Table of minimum direct gap and effective electron mass for crystals that contain gallium

I ran RPBE calculations in Quantum ESPRESSO 7.5 for 9 crystals that contain gallium. The table gives their minimum direct gap and effective electron mass. I took structures that had already been relaxed with PBE.

```json
[
  {"crystal": "Ga3InP4 (R3m)", "minimum direct gap (eV)": 0.992, "electron mass (mₑ)": 0.1},
  {"crystal": "Ga3AlN4 (Pm)", "minimum direct gap (eV)": 2.327, "electron mass (mₑ)": 0.2},
  {"crystal": "AlGaIn2O6 (Cm)", "minimum direct gap (eV)": 1.532, "electron mass (mₑ)": 0.2},
  {"crystal": "AlGa2InO6 (Cm)", "minimum direct gap (eV)": 2.278, "electron mass (mₑ)": 0.3},
  {"crystal": "ScAlGa2O6 (Cm)", "minimum direct gap (eV)": 3.285, "electron mass (mₑ)": 0.4},
  {"crystal": "Ga3InB4O12 (R32)", "minimum direct gap (eV)": 2.735, "electron mass (mₑ)": 0.5},
  {"crystal": "LaYGa2O6 (P4/mmm)", "minimum direct gap (eV)": 3.587, "electron mass (mₑ)": 0.6},
  {"crystal": "LaLuGa2O6 (P4/mmm)", "minimum direct gap (eV)": 3.567, "electron mass (mₑ)": 0.7},
  {"crystal": "LaScGa2O6 (P4/mmm)", "minimum direct gap (eV)": 2.369, "electron mass (mₑ)": 1.0}
]
```

Crystals with a larger minimum direct gap mostly have a larger effective electron mass as well. It is a tendency, not a strict rule. ScAlGa2O6 and LaScGa2O6 go against this. ScAlGa2O6 has the larger minimum direct gap, 3.285 eV against 2.369 eV. Yet its effective electron mass is smaller, 0.4 mₑ against 1.0 mₑ. The 4 crystals that contain indium have a mean minimum direct gap of 1.884 eV. The others average 3.027 eV. Not all of these crystals are known to be makeable. Calculations of this kind cannot settle that. Some exist only on paper.